We calculated the estimated Vickers hardness and transverse speed of sound for 12 crystals of space group Imm2 with PET-MAD-S 1.6 in UPET, and the results are listed below.

\begin{tabular}{lrr}
\hline
crystal & estimated Vickers hardness (GPa) & transverse speed of sound (km/s) \\
\hline
In3SbAsP & 4 & 2.17 \\
AlGa6InSb6As2 & 4 & 2.30 \\
Ga2InSb2As & 4 & 2.27 \\
Al3SbAsP & 6 & 3.22 \\
AlGa3InAs5 & 6 & 2.71 \\
Ga5Sb3P2 & 6 & 2.68 \\
Ga3SbAsP & 6 & 2.80 \\
Ga5As4P & 6 & 2.88 \\
Al3As2P & 6 & 3.59 \\
Al3AsP2 & 7 & 3.99 \\
AlIn2AsN2 & 7 & 2.81 \\
Ga2In3N5 & 11 & 3.29 \\
\hline
\end{tabular}

Crystals with a higher estimated Vickers hardness mostly have a higher transverse speed of sound as well. The trend is not followed by AlIn2AsN2 and Al3As2P. The estimated Vickers hardness of AlIn2AsN2 is higher (7 GPa, against 6 GPa for Al3As2P), while the transverse speed of sound of AlIn2AsN2, at 2.81 km/s, is lower than the 3.59 km/s of Al3As2P.